C-axis product of resistivity and mean free path and c-axis Drude plasma energy for crystals of two elements, as calculated

Here we collect 9 crystals of two elements together with their c-axis product of resistivity and mean free path and c-axis Drude plasma energy. Every value was calculated with PBEsol, using VASP 6.6.1.

```json
[
  {"crystal": "YAg2", "structure": "I4/mmm", "c-axis product of resistivity and mean free path (×10⁻¹⁶ Ω m²)": 17.740, "c-axis Drude plasma energy (eV)": 4.2},
  {"crystal": "LuAu2", "structure": "I4/mmm", "c-axis product of resistivity and mean free path (×10⁻¹⁶ Ω m²)": 14.190, "c-axis Drude plasma energy (eV)": 5.1},
  {"crystal": "ZrAl", "structure": "P4/mmm", "c-axis product of resistivity and mean free path (×10⁻¹⁶ Ω m²)": 12.647, "c-axis Drude plasma energy (eV)": 4.8},
  {"crystal": "YSi2", "structure": "P6/mmm", "c-axis product of resistivity and mean free path (×10⁻¹⁶ Ω m²)": 11.044, "c-axis Drude plasma energy (eV)": 5.5},
  {"crystal": "Mg3Pd2", "structure": "P-3m1", "c-axis product of resistivity and mean free path (×10⁻¹⁶ Ω m²)": 9.526, "c-axis Drude plasma energy (eV)": 6.7},
  {"crystal": "CuO", "structure": "P4_2/mmc", "c-axis product of resistivity and mean free path (×10⁻¹⁶ Ω m²)": 7.899, "c-axis Drude plasma energy (eV)": 4.7},
  {"crystal": "AlIn3", "structure": "I4/mmm", "c-axis product of resistivity and mean free path (×10⁻¹⁶ Ω m²)": 6.789, "c-axis Drude plasma energy (eV)": 10.6},
  {"crystal": "PtRh", "structure": "P4/nmm", "c-axis product of resistivity and mean free path (×10⁻¹⁶ Ω m²)": 5.455, "c-axis Drude plasma energy (eV)": 6.8},
  {"crystal": "Ta5Nb", "structure": "P-3m1", "c-axis product of resistivity and mean free path (×10⁻¹⁶ Ω m²)": 4.848, "c-axis Drude plasma energy (eV)": 7.8}
]
```

The c-axis Drude plasma energy ranges from 4.2 eV for YAg2 up to 10.6 eV for AlIn3. In most of the table, the c-axis Drude plasma energy falls as the c-axis product of resistivity and mean free path rises, so that a larger c-axis product of resistivity and mean free path tends to come with a lower c-axis Drude plasma energy. LuAu2 and CuO go against the tendency. Although the c-axis product of resistivity and mean free path of LuAu2 is larger (14.190 ×10⁻¹⁶ Ω m² versus 7.899 ×10⁻¹⁶ Ω m²), its c-axis Drude plasma energy is higher than that of CuO (5.1 eV versus 4.7 eV).